All of the numbers in the following table come from calculations with r2SCAN, run in the unnamed code. They give the ionisation energy, electron affinity and band gap of 11 films that contain chlorine.

\begin{tabular}{lrrrrr}
\hline
crystal & crystal structure & film & ionisation energy (eV) & electron affinity (eV) & band gap (eV) \\
\hline
SrBiClO2(100) & Cmcm & 8.5 Å & 6.0 & 3.933 & 2.05 \\
NaLi2Sc3N3Cl3(010) & Cm & 5.0 Å & 5.0 & 2.500 & 2.50 \\
ThCl4(110) & I4\_1/amd & 9.0 Å & 8.5 & 4.434 & 4.11 \\
Cs2TeCl6(111) & Fm-3m & 12.1 Å & 6.2 & 3.267 & 2.97 \\
Cd2PCl(11-20) & R3m & 4.3 Å & 5.8 & 3.588 & 2.26 \\
K3Ag2Cl5(110) & – & 11 Å, Ag at the surface & 7.3 & 4.446 & 2.83 \\
CaClF(11-20) & P6\_3/mmc & 9.8 Å & 6.8 & 1.040 & 5.74 \\
NaLiCl2(11-20) & R-3m & 7.5 Å & 6.9 & 1.286 & 5.59 \\
Li2ClF(11-20) & P3m1 & 7.1 Å & 7.6 & 1.183 & 6.38 \\
Sr3Ca2PbCl12(11-20) & – & 8 Å, Ca at the surface & 6.4 & 1.864 & 4.54 \\
GaCl2(001) & Pnna & 14.2 Å & 7.4 & 3.061 & 4.34 \\
\hline
\end{tabular}

Of all the crystals listed, K3Ag2Cl5(110) has the largest electron affinity (4.446 eV) and CaClF(11-20) the smallest (1.040 eV). The electron affinity and the band gap generally move in opposite directions here: where the electron affinity is larger, the band gap is usually smaller. An exception can be found in ThCl4(110) and NaLi2Sc3N3Cl3(010). With 4.434 eV, ThCl4(110) has a larger electron affinity than NaLi2Sc3N3Cl3(010) with 2.500 eV, yet its band gap (4.11 eV) is larger than the band gap of NaLi2Sc3N3Cl3(010) (2.50 eV). It can also help to split the table into groups. The 3 crystals that contain lithium have a mean electron affinity of 1.656 eV, while the rest have a mean of 3.204 eV.